This page gathers Fermi velocities for 6 crystals that contain gold. None of these numbers are measured. They come from r2SCAN calculations run in VASP. The crystal structures had been relaxed with rev-vdW-DF2 before these calculations. We list the mean atomic mass for reference. It is obtained from the formula alone.

```
crystal        mean Fermi velocity (×10⁵ m/s)  mean atomic mass (u)
TlAuO2 (P4mm)                            3.70                   108
AuBIN (P3m1)                             2.23                    87
InAuO2 (P4mm)                            2.24                    86
YAuO2 (P4mm)                             2.30                    79
GaAuO2 (P4mm)                            2.20                    75
AuBNCl (P3m1)                            1.81                    64
```

Among these crystals, TlAuO2 has the highest Fermi velocity (3.70 ×10⁵ m/s) and AuBNCl the lowest (1.81 ×10⁵ m/s). Crystals with a higher Fermi velocity tend to have a higher mean atomic mass as well, though not in every case. Not every pair follows this. For YAuO2 the Fermi velocity is 2.30 ×10⁵ m/s and the mean atomic mass is 79 u. For AuBIN they are 2.23 ×10⁵ m/s and 87 u. So the higher Fermi velocity here comes with the lower mean atomic mass. In the series GaAuO2 2.20 ×10⁵ m/s, InAuO2 2.24 ×10⁵ m/s, TlAuO2 3.70 ×10⁵ m/s, only one element changes, moving down a group, and the Fermi velocity increases every time.